### Density of states near the Fermi level, volume per atom and density of crystals that contain tantalum

The table lists the density of states near the Fermi level, volume per atom and density of 6 crystals that contain tantalum, calculated with r2SCAN in GPAW.

| crystal | DOS within 0.2 eV of the Fermi level (states/eV per atom) | volume per atom (Å³) | density (g/cm³) |
|---|---|---|---|
| TaB2 (P6/mmm) | 0.3 | 9.14 | 12.267 |
| TaNbWMoN4 (Pmm2) | 0.4 | 10.46 | 12.103 |
| HfTa2SiC2 (P-3m1) | 0.6 | 13.53 | 12.123 |
| TaAl3 (Cmmm) | 0.5 | 16.21 | 6.705 |
| Ta3W5 (Pmmm) | 0.5 | 16.62 | 18.259 |
| Ta3Al (P6_3/mmc) | 1.2 | 17.60 | 13.438 |

The largest volume per atom in the table belongs to Ta3Al (17.60 Å³), the smallest to TaB2 (9.14 Å³). Volume per atom and density of states near the Fermi level tend to rise together in this table. Ta3W5 and HfTa2SiC2 do not fit. The volume per atom is larger for Ta3W5 (16.62 Å³ against 13.53 Å³), while the density of states near the Fermi level of Ta3W5 is lower (0.5 states/eV per atom against 0.6 states/eV per atom).